Here we list 13 films that contain cadmium together with their work function, band gap and surface energy. The values are results of PBEsol calculations that we run in VASP.

```
crystal           crystal structure    film  work function (eV)  band gap (eV)  surface energy (J/m²)
CdIr4(10-11)                   R-3m   9.5 Å               4.939          0.000                   2.39
CdCoIrSi(110)                  P4mm   4.0 Å               4.712          0.000                   1.85
Mg2ZnCdO4(11-20)               R-3m   4.6 Å               4.462          0.000                   1.84
HfCd(110)                    P4/nmm   4.3 Å               3.844          0.000                   1.46
CdCoNiGe(110)                  P4mm   4.0 Å               4.550          0.000                   1.36
CdAg3(100)                     Pnnm  10.0 Å               4.470          0.000                   1.00
ZnCdNiSn(11-20)                P3m1   6.3 Å               4.450          0.000                   0.96
Al2Cd(100)                     Immm   7.2 Å               4.042          0.000                   0.84
LiCdPtSn(110)                 F-43m   4.6 Å               4.204          0.000                   0.81
Li2CdAg(100)                  F-43m   4.6 Å               3.542          0.000                   0.75
CaCdAu2(110)                Heusler   7.3 Å               3.624          0.000                   0.73
CaCd3(111)               Cu3Au type   5.3 Å               3.617          0.000                   0.62
RbCd4As3(11-20)                R-3m  11.2 Å               4.125          0.000                   0.42
```

For surface energy, the values run between 0.42 J/m² for RbCd4As3(11-20) and 2.39 J/m² for CdIr4(10-11). Crystals with a larger work function mostly have a higher surface energy as well.

One departure is seen for ZnCdNiSn(11-20), whose work function of 4.450 eV is larger than the 3.844 eV of HfCd(110), while its surface energy of 0.96 J/m² is lower than the 1.46 J/m² of HfCd(110). With 4.462 eV and 4.450 eV, Mg2ZnCdO4(11-20) and ZnCdNiSn(11-20) hardly differ in work function. Their surface energies, 1.84 J/m² and 0.96 J/m², differ clearly.